## Point defects in crystals that contain nickel: density of states near the Fermi level and maximum atomic spin moment

For 10 point defects in crystals that contain nickel, we calculated the density of states near the Fermi level and maximum atomic spin moment with PBEsol in SIESTA 5.4.2, and the results are listed in the table.

| crystal | crystal structure | defect | DOS within 0.4 eV of the Fermi level (states/eV per atom) | max. spin moment of an atom (μB) |
|---|---|---|---|---|
| SrNiO2 | Cmcm | 12.5% Fe | 0.418 | 2.65 |
| AlNi | CsCl type | 6.25% Cr | 0.525 | 1.16 |
| Al3NiPtRh | P4mm | 16.7% Fe | 0.545 | 3.00 |
| Ni2B | I4/mcm | 25% Co | 0.794 | 0.45 |
| Fe5Co2NiPt2 | P4/mmm | 10% Ag | 0.825 | 3.06 |
| ScZrNi3Ru3 | P-4m2 | 16.7% Fe | 1.077 | 1.98 |
| ScNi5 | P6/mmm | 10% Mn | 1.121 | 2.81 |
| MnNi9Pt2 | Cmmm | Pt vacancy, cell of 23 atoms | 1.368 | 3.31 |
| NiPd | R-3m | 25% Co | 1.390 | 1.98 |
| Ni | fcc | Au-doped, cell of 27 atoms | 1.494 | 0.67 |

Knowing the maximum atomic spin moment of a crystal here tells you little about its density of states near the Fermi level. The maximum atomic spin moment runs from 0.45 μB for Ni2B with 25% Co up to 3.31 μB for the Pt vacancy in MnNi9Pt2. If we split the table, the 3 crystals that contain platinum average 3.12 μB in maximum atomic spin moment, and the rest average 1.67 μB.